Take 10 crystals that contain zinc. Their volume per atom and formation energy, as listed below, were obtained from PBEsol calculations in VASP 6.6.1. The mean atomic mass is not a calculated result. It follows directly from the formula.

\begin{tabular}{lrrrr}
\hline
crystal & structure & mean atomic mass (u) & volume per atom (Å³) & formation energy (eV/atom) \\
\hline
Hf4ZnAu & C2/m & 162.7 & 19.4 & -0.3244 \\
ZnCdAsCl & R3m & 72.0 & 25.5 & -0.3900 \\
ZrZn3 & P6\_3/mmc & 71.8 & 15.7 & -0.3037 \\
Zn6TeSe3S2 & Pm & 68.4 & 22.2 & -0.6422 \\
ZnGa2Se2S2 & C2 & 61.0 & 22.0 & -0.6795 \\
Zn5Se2S3 & Cm & 58.1 & 20.5 & -0.7484 \\
CaZn2 & Imma & 56.9 & 20.1 & -0.2820 \\
MgZn2Cd2HgO6 & Cm & 56.4 & 14.1 & -1.2998 \\
MgZn4O5 & P6\_3mc & 36.6 & 11.9 & -1.7341 \\
MgZn2O3 & P31m & 33.8 & 11.9 & -1.9006 \\
\hline
\end{tabular}

CaZn2 has the highest formation energy here, -0.2820 eV/atom. MgZn2O3 has the lowest, -1.9006 eV/atom. Now compare the mean atomic mass with the formation energy. Crystals whose mean atomic mass is higher mostly have a higher formation energy too. This is a tendency, not a strict rule. Compare ZnCdAsCl with CaZn2. The mean atomic mass is 72.0 u for ZnCdAsCl and 56.9 u for CaZn2. The formation energy is -0.3900 eV/atom for ZnCdAsCl and -0.2820 eV/atom for CaZn2. So here the trend breaks, since the formation energy of ZnCdAsCl is lower. Compare CaZn2 and MgZn2Cd2HgO6. Their mean atomic mass is nearly the same, 56.9 u and 56.4 u. Their formation energy is clearly different, -0.2820 eV/atom and -1.2998 eV/atom. Group the crystals. The 3 that contain oxygen have a mean formation energy of -1.6448 eV/atom. The remaining ones have a mean of -0.4815 eV/atom.